We calculated the density and mean nearest-neighbour distance of 14 crystals of four elements with PBEsol, using VASP 6.6.1, and collected the results in the table below.

```
crystal	structure	density (g/cm³)	mean nearest-neighbour distance (Å)
Mg6CdTe4Se3	R3m	3.94	2.6673
K3W2Br10O	I4/mmm	4.49	2.5831
LiScTaS4	P2/m	4.66	2.4788
Ca2ScTaO6	Pmm2	5.12	2.0194
LaMgNO	P4/mmm	5.32	2.3255
Y2AlGaN4	Cmmm	5.56	2.0968
LuScAl2O6	Imm2	6.32	1.9312
TiNbCN	P3m1	6.59	2.1886
TiAlCoAg	P4mm	7.16	2.5460
HfTi2V3N6	C2/m	7.64	2.0463
Zr2HfTiN4	Cccm	8.69	2.2011
Ta3AlSi2C5	Cm	9.75	1.9634
Zn4Cu2AuRh	Pmmm	10.71	2.5941
TaNbCo9W	R3m	12.02	2.4505
```

We found no systematic connection between the mean nearest-neighbour distance and the density here. The highest density in the table was found for TaNbCo9W, at 12.02 g/cm³, and the lowest for Mg6CdTe4Se3, at 3.94 g/cm³. The mean density was 5.31 g/cm³ among the 4 crystals that contain oxygen and 7.67 g/cm³ among the others.